**Data set: band gap and effective electron mass of crystals of space group R32 that contain oxygen**

We calculate the band gap and effective electron mass of 9 crystals of space group R32 that contain oxygen with PBE, running CP2K, and collect the results in this table. A prior relaxation with PBEsol provides the crystal structures for these calculations. The formula alone fixes the mean atomic mass, so this column is not a calculated result.

| crystal | band gap (eV) | electron mass (mₑ) | mean atomic mass (u) |
|---|---|---|---|
| CrBiO3 | 0.374 | 1.3 | 61.8 |
| LiTa2CuO6 | 0.909 | 0.6 | 52.8 |
| LiNb2AgO6 | 1.267 | 0.6 | 39.7 |
| ScIn3O6 | 2.216 | 0.3 | 48.5 |
| AlInO3 | 2.565 | 0.3 | 38.0 |
| KLiTa2O6 | 2.594 | 0.5 | 50.4 |
| ZnSiO3 | 3.220 | 0.3 | 28.3 |
| SrY2B2O7 | 3.977 | 0.6 | 33.3 |
| AlGaB2O6 | 4.623 | 0.7 | 21.4 |

A larger band gap generally goes with a lower mean atomic mass in this table. Compare KLiTa2O6 with LiNb2AgO6: KLiTa2O6 has a larger band gap (2.594 eV against 1.267 eV), and still its mean atomic mass is higher (50.4 u against 39.7 u). CrBiO3 shows the smallest band gap (0.374 eV), while AlGaB2O6 shows the largest (4.623 eV). These results describe crystals that may or may not be made in practice, and some of them exist only on paper.